Consider the 15 lithium interstitials in the table below, whose defect formation energy and maximum shift of a host atom have been obtained from PET-OMat-S calculations run in UPET 0.3.1.

| crystal | crystal structure | defect | defect formation energy (eV) | max. shift of a host atom (Å) |
|---|---|---|---|---|
| Li2TaNbO6 | R3 | Li interstitial, cell of 41 atoms | -1.304 | 0.462 |
| YScSi2O7 | C2 | Li interstitial, cell of 34 atoms | -0.126 | 0.343 |
| Y2InN3 | I4/mmm | Li interstitial, cell of 31 atoms | 1.477 | 0.343 |
| Sc2AlN3 | Immm | Li interstitial, cell of 31 atoms | 2.355 | 0.334 |
| ScInN2 | R-3m | Li interstitial, +1.6% biaxial strain in the (0001) plane, cell of 29 atoms | 2.369 | 0.250 |
| YSc5N6 | C2/m | Li interstitial, cell of 25 atoms | 2.600 | 0.230 |
| CdPbTeSe | R3m | Li interstitial, cell of 29 atoms | -0.988 | 0.226 |
| YSc2N3 | C2/m | Li interstitial, cell of 25 atoms | 2.450 | 0.210 |
| HfTi3O8 | P2 | Li interstitial, cell of 25 atoms | -0.994 | 0.170 |
| SiO2 | P4_2/mnm | Li interstitial, cell of 25 atoms | 1.933 | 0.163 |
| Si4Ge2SnC3 | R3m | Li interstitial, cell of 31 atoms | 0.702 | 0.137 |
| GaInSbP | Pmm2 | Li interstitial, cell of 33 atoms | -0.568 | 0.136 |
| Si | diamond | Li interstitial, cell of 33 atoms | 0.265 | 0.080 |
| Si3N4 | P6_3/m | Li interstitial, cell of 43 atoms | -0.305 | 0.069 |
| SiSn | zinc blende | Li interstitial, cell of 33 atoms | -0.207 | 0.039 |

If we compare the maximum shift of a host atom with the defect formation energy, no clear pattern emerges from these crystals. Among the crystals, 6 contain silicon. Their mean maximum shift of a host atom is 0.139 Å, against 0.262 Å for the others. Of all the crystals in the table, the Li interstitial in Li2TaNbO6 has the largest maximum shift of a host atom, 0.462 Å, and the Li interstitial in SiSn the smallest, 0.039 Å. Compare the Li interstitial in YSc5N6 and the Li interstitial in CdPbTeSe. Their maximum shift of a host atom is almost equal (0.230 Å and 0.226 Å), while the defect formation energy is 2.600 eV for the first and -0.988 eV for the second.

The defects are neutral, and their energies refer to atoms exchanged with the pure elements.